Here are 6 crystals that contain aluminium with their effective hole mass and volume per atom. The values come from PBEsol calculations run in the unnamed code.

| crystal | structure | hole mass (mₑ) | volume per atom (Å³) |
|---|---|---|---|
| Al2GaInP4 | Pm | 0.34 | 21.50 |
| AlInS3 | R32 | 0.65 | 19.46 |
| Al2CuAsS2 | I-4m2 | 0.45 | 19.56 |
| Al3SbAsP | Imm2 | 0.24 | 23.93 |
| ScAl3Ga2N6 | C2/m | 0.63 | 9.16 |
| Al2AsP | P2_1/m | 0.24 | 22.31 |

Broadly, the crystals with a larger effective hole mass are the ones with a smaller volume per atom, though there are exceptions. One exception is AlInS3 compared with ScAl3Ga2N6: the effective hole mass of AlInS3 is larger (0.65 mₑ against 0.63 mₑ), but its volume per atom is larger, at 19.46 Å³ against 9.16 Å³. The 3 crystals that contain phosphorus have a mean effective hole mass of 0.27 mₑ. The rest come to 0.58 mₑ. Bear in mind that some of these crystals exist only on paper, and calculations like these don't show which ones can be made.